**Table of longitudinal speed of sound and shear modulus for crystals that contain silicon**

For 18 crystals that contain silicon we calculated the longitudinal speed of sound and shear modulus with PET-OMat-S in UPET, and the results are gathered in the table below. The mean atomic mass is included for reference and is fixed by the formula, not by any calculation.

| crystal | structure | mean atomic mass (u) | longitudinal speed of sound (km/s) | shear modulus (GPa) |
|---|---|---|---|---|
| SiCN2 | Pmn2_1 | 17 | 12.1 | 162 |
| NiPdIrSi6 | Imm2 | 58 | 5.3 | 23 |
| Cr3Si | Fm-3m | 46 | 6.6 | 90 |
| Mg6SiSn2 | Immm | 46 | 5.2 | 30 |
| Co2NiPtSi8 | P2/m | 50 | 6.1 | 44 |
| ZrTi2TaSi8 | C222 | 49 | 7.1 | 102 |
| LaZn3SiPb | P6_3/mmc | 95 | 3.2 | 11 |
| WMoSiC | P3m1 | 80 | 6.5 | 140 |
| TiCrSiC | R3m | 35 | 6.4 | 31 |
| Hf2SiSnO8 | Imm2 | 53 | 6.6 | 98 |
| Co3SiGe | P3m1 | 56 | 5.9 | 59 |
| Si2GeSn5 | I-42m | 90 | 4.1 | 28 |
| VPt2Si3 | Pmc2_1 | 88 | 5.2 | 79 |
| Ti2SiGe | C2/m | 49 | 5.8 | 44 |
| NbWSi3Ge | P4mm | 72 | 6.5 | 128 |
| NiPd2PtSi4 | Pm | 72 | 5.3 | 59 |
| VMn3Fe4Co4Si4 | P-43m | 49 | 6.8 | 101 |
| ZrTi3Si2Ge2 | Pm | 55 | 6.4 | 72 |

On the whole, the longitudinal speed of sound follows the shear modulus: where the shear modulus is higher, the longitudinal speed of sound tends to be higher too. The tendency does not hold for VPt2Si3 and TiCrSiC. Although the shear modulus of VPt2Si3 is higher (79 GPa against 31 GPa), its longitudinal speed of sound is lower than that of TiCrSiC (5.2 km/s against 6.4 km/s). Looking at the longitudinal speed of sound, the values span from 3.2 km/s for LaZn3SiPb to 12.1 km/s for SiCN2.